Listed here are 8 crystals that contain chlorine together with their net spin moments per atom. The calculations used PBE as implemented in GPAW. Before these calculations, all structures had been relaxed with PBEsol. Mean atomic masses come straight from the formulas, not from the calculations.

```
crystal              mean atomic mass (u)  net moment per atom (μB)
Li2CoCl4 (Cmmm)                      30.7                      0.43
LiVCl4 (I4_1md)                      33.3                      0.33
Fe2NCl (P3m1)                        40.3                      1.08
Fe2Sb2P3Cl3 (Pmm2)                   55.4                      0.44
MnCdAg2Cl6 (R3)                      59.6                      0.50
Cs4NiAs2Cl12 (R-3m)                  61.3                      0.11
K2OsBr2Cl4 (Imm2)                    63.3                      0.22
MnCdAu2Cl6 (R3)                      77.4                      0.50
```

In this table, mean atomic mass and net spin moment per atom show no clear relation. The net spin moment per atom is largest for Fe2NCl and smallest for Cs4NiAs2Cl12, at 1.08 μB and 0.11 μB respectively.

Whether each of these crystals can be made is not settled by such calculations, and some of them exist only on paper.